Calculated elastic constant C13, bulk modulus, density and Poisson's ratio for crystals of three elements

This table gives the elastic constant C13, bulk modulus, density and Poisson's ratio of 9 crystals of three elements. The values are results of calculations with PBEsol in the unnamed plane-wave code.

| crystal | structure | C13 (GPa) | bulk modulus (GPa) | density (g/cm³) | Poisson's ratio |
|---|---|---|---|---|---|
| LiAlSi | P4/nmm | 20.30 | 46 | 2.0 | 0.2916 |
| SrZrO2 | R3m | 24.31 | 75 | 4.7 | 0.2993 |
| ZnAl2Te4 | P-42m | 27.01 | 38 | 5.0 | 0.2593 |
| LiAlS2 | I-42d | 42.47 | 48 | 2.1 | 0.3057 |
| CdPbP2 | I-42d | 46.40 | 57 | 6.0 | 0.3083 |
| YIn4N5 | I4/mmm | 121.18 | 172 | 7.9 | 0.2484 |
| Ti3TaCu2 | P4/mmm | 139.88 | 145 | 8.4 | 0.3931 |
| HfRuN | P3m1 | 154.44 | 221 | 12.4 | 0.3619 |
| AlWN2 | P3m1 | 160.17 | 253 | 9.0 | 0.3207 |

At the top of the range lies AlWN2, with a bulk modulus of 253 GPa. At the bottom lies ZnAl2Te4, with 38 GPa. Crystals with a higher bulk modulus tend to have a higher elastic constant C13 as well. The rule is not strict. SrZrO2 is an exception. Its bulk modulus is higher than that of LiAlS2 (75 GPa against 48 GPa). Yet its elastic constant C13, 24.31 GPa, is lower than that of LiAlS2, 42.47 GPa. Consider the 3 crystals that contain nitrogen. Their mean bulk modulus is 215 GPa. The remaining crystals average 68 GPa.